**Calculated Poisson's ratio, formation energy and transverse speed of sound of crystals of space group R-3m that contain carbon**

For 11 crystals of space group R-3m that contain carbon, the Poisson's ratio, formation energy and transverse speed of sound below were computed with PET-MAD-S 1.6 using UPET.

<table>
<tr><th>crystal</th><th>Poisson's ratio</th><th>formation energy (eV/atom)</th><th>transverse speed of sound (km/s)</th></tr>
<tr><td>Hf2Ti3C5</td><td>0.188</td><td>−1.047</td><td>4.621</td></tr>
<tr><td>V2SiC</td><td>0.251</td><td>−0.530</td><td>4.520</td></tr>
<tr><td>Zr5CN4</td><td>0.228</td><td>−1.820</td><td>4.493</td></tr>
<tr><td>V2GaC</td><td>0.219</td><td>−0.573</td><td>4.013</td></tr>
<tr><td>Nb2SiC</td><td>0.315</td><td>−0.524</td><td>3.528</td></tr>
<tr><td>Ta4MoC5</td><td>0.274</td><td>−0.569</td><td>3.243</td></tr>
<tr><td>Mo2SiC</td><td>0.345</td><td>−0.094</td><td>3.077</td></tr>
<tr><td>Ta8C5</td><td>0.275</td><td>−0.717</td><td>2.950</td></tr>
<tr><td>In2CS</td><td>0.267</td><td>0.254</td><td>2.924</td></tr>
<tr><td>Ga13C2</td><td>0.277</td><td>0.137</td><td>2.631</td></tr>
<tr><td>Ta2SiC</td><td>0.326</td><td>−0.510</td><td>2.591</td></tr>
</table>

In most pairs of crystals, the one with the higher transverse speed of sound has the lower formation energy. Compare V2SiC and Ta8C5: the transverse speed of sound is 4.520 km/s against 2.950 km/s, so higher for V2SiC, but the formation energy of V2SiC, −0.530 eV/atom, is higher than the −0.717 eV/atom of Ta8C5. The formation energy ranges from −1.820 eV/atom for Zr5CN4 to 0.254 eV/atom for In2CS. In the series V2SiC −0.530 eV/atom, Nb2SiC −0.524 eV/atom, Ta2SiC −0.510 eV/atom, one element moves down its group and the formation energy rises at each step.